Computed band gaps of crystals that contain lead

Computed values of the band gaps are given for 10 crystals that contain lead. We used WC within FLEUR. The crystal structures were relaxed beforehand with r2SCAN. Unlike the other columns, the mean atomic mass comes from the formula.

| crystal | structure | band gap (eV) | mean atomic mass (u) |
|---|---|---|---|
| Pb2SeS | P4/nmm | 0.27 | 131 |
| TiSnPb2O6 | P4/mmm | 2.28 | 68 |
| HgPbSeS | P4/mmm | 0.00 | 130 |
| Pb4Te3S | Pm-3m | 0.00 | 155 |
| CdPbTe2 | P3m1 | 0.78 | 144 |
| BaZr2PbO6 | P4/mmm | 3.26 | 62 |
| Sn2Pb3O7 | Cmcm | 2.05 | 81 |
| CdPbS2 | P3m1 | 1.15 | 96 |
| Pb4Te2SeS | P4/mmm | 0.00 | 149 |
| Sn2PbSe3 | P-3m1 | 0.00 | 114 |

Averaged over the 3 crystals that contain oxygen, the band gap is 2.53 eV. The other crystals give a mean of 0.31 eV. We observe an inverse trend between the band gap and the mean atomic mass. Exceptions may occur. Compare CdPbTe2 with Sn2PbSe3. The band gap is larger for CdPbTe2 (0.78 eV against 0.00 eV). The mean atomic mass is higher for CdPbTe2 (144 u against 114 u).

Whether every crystal here can be made is not settled by such calculations. Some of them are known only on paper.